The table lists volume per atom, density and density of states near the Fermi level for 7 crystals that contain titanium, calculated with PBE in GPAW 26.7.0.

| crystal | structure | volume per atom (Å³) | density (g/cm³) | DOS within 0.2 eV of the Fermi level (states/eV per atom) |
|---|---|---|---|---|
| TiTaC | P3m1 | 13.53 | 9.85 | 1.0 |
| TiAl2Ni2W | Imm2 | 13.52 | 8.25 | 1.0 |
| Ti4TeS3 | P-6m2 | 16.38 | 5.26 | 0.6 |
| TiAl4 | C2/m | 16.26 | 3.18 | 0.5 |
| HfTiGa4 | Pmmm | 17.18 | 8.14 | 0.5 |
| TiSi | I-4m2 | 16.02 | 3.94 | 0.4 |
| TiH2 | rutile | 8.15 | 3.39 | 0.3 |

A higher density generally goes with a higher density of states near the Fermi level, though not in every case. TiSi and TiAl4 go against this tendency. TiSi has the higher density (3.94 g/cm³ against 3.18 g/cm³), yet its density of states near the Fermi level is lower: 0.4 states/eV per atom against 0.5 states/eV per atom. With PBE, volumes usually come out slightly above measured values, and densities slightly below.